Listed here are 6 films with (001) faces with their band gap and electron affinity. The values were calculated with LDA, using Quantum ESPRESSO 7.5. The geometries were taken from an earlier relaxation with PBEsol.

| crystal | crystal structure | film | band gap (eV) | electron affinity (eV) |
|---|---|---|---|---|
| SnTe(001) | rock salt | 15.7 Å | 0.19 | 4.1 |
| PtI2(001) | P2_1/c | 13.4 Å | 0.58 | 5.4 |
| PbTe(001) | – | 10 Å, Pb at the surface | 0.70 | 4.0 |
| TiO2(001) | I4_1/amd | 9.6 Å | 1.42 | 5.1 |
| PbS(001) | rock salt | 5.9 Å | 1.51 | 3.1 |
| NbNO(001) | P2_1/c | 5.1 Å | 1.63 | 5.5 |

The band gap and the electron affinity show no clear relation in this table.